Values of defect formation energy and maximum shift of a host atom for 9 tantalum vacancies. They were calculated in UPET with PET-OMat-S.

| crystal | crystal structure | defect | defect formation energy (eV) | max. shift of a host atom (Å) |
|---|---|---|---|---|
| TaWMo | I4mm | Ta vacancy, cell of 26 atoms | 4.6 | 0.028 |
| TiTaAl2 | Pmmm | Ta vacancy, cell of 31 atoms | 1.6 | 0.037 |
| TaRuWMo | F-43m | Ta vacancy, cell of 31 atoms | 2.0 | 0.051 |
| TaW2N3 | R32 | Ta vacancy, cell of 23 atoms | 0.5 | 0.064 |
| TiTa3Si8 | C222 | Ta vacancy (10-fold site), cell of 23 atoms | 3.5 | 0.183 |
| TaAsBr | – | Ta vacancy, sheet, cell of 35 atoms | 1.4 | 0.183 |
| Ta3SiGe5 | C2 | Ta vacancy (next to 9 Ge and 1 Si), cell of 26 atoms | 2.4 | 0.193 |
| TaRuN | P4/nmm | Ta vacancy, cell of 23 atoms | 1.6 | 0.233 |
| TaNbCo4 | F-43m | Ta vacancy, cell of 23 atoms | 2.4 | 0.320 |

The defect formation energy of the Ta vacancy in TaWMo is 4.6 eV, the highest here. The defect formation energy of the Ta vacancy in TaW2N3 is 0.5 eV, the lowest here. Sorting by maximum shift of a host atom does not put the defect formation energy in any clear order.

Defects: neutral. Reference for exchanged atoms: the pure elements.